**Oxygen-doped crystals: distance to the site's neighbours and change in volume per atom**

Below are the distance to the site's neighbours and change in volume per atom of 8 oxygen-doped crystals, all computed with SevenNet-l3i5+D3(BJ) using SevenNet 0.13.0.

\begin{tabular}{lrrrr}
\hline
crystal & crystal structure & defect & mean distance to neighbours (Å) & change in volume (\%) \\
\hline
SiC & Cmmm & O-doped, cell of 28 atoms & 1.40 & -0.2 \\
NaBiF4 & R-3m & O-doped, cell of 24 atoms & 2.00 & -0.1 \\
Si3N4 & P6\_3/m & O-doped, cell of 28 atoms & 1.81 & 0.2 \\
GaN & zinc blende & O-doped, cell of 32 atoms & 2.04 & 0.4 \\
YInN2 & R-3m & O-doped, cell of 28 atoms & 2.44 & 0.5 \\
Ga4As2PN & I-4 & O-doped, cell of 32 atoms & 2.04 & 0.6 \\
Sc3Al2N5 & R-3m & O-doped, cell of 40 atoms & 2.21 & 0.6 \\
Ge5SnN8 & R-3m & O-doped, cell of 28 atoms & 2.11 & 2.1 \\
\hline
\end{tabular}

A larger distance to the site's neighbours tends to go with a larger change in volume per atom. Compare O-doped YInN2 and O-doped Ge5SnN8: the distance to the site's neighbours of O-doped YInN2 is larger (2.44 Å against 2.11 Å), but its change in volume per atom is smaller (0.5 % against 2.1 %). The largest distance to the site's neighbours belongs to O-doped YInN2 at 2.44 Å, the smallest distance to the site's neighbours to O-doped SiC at 1.40 Å.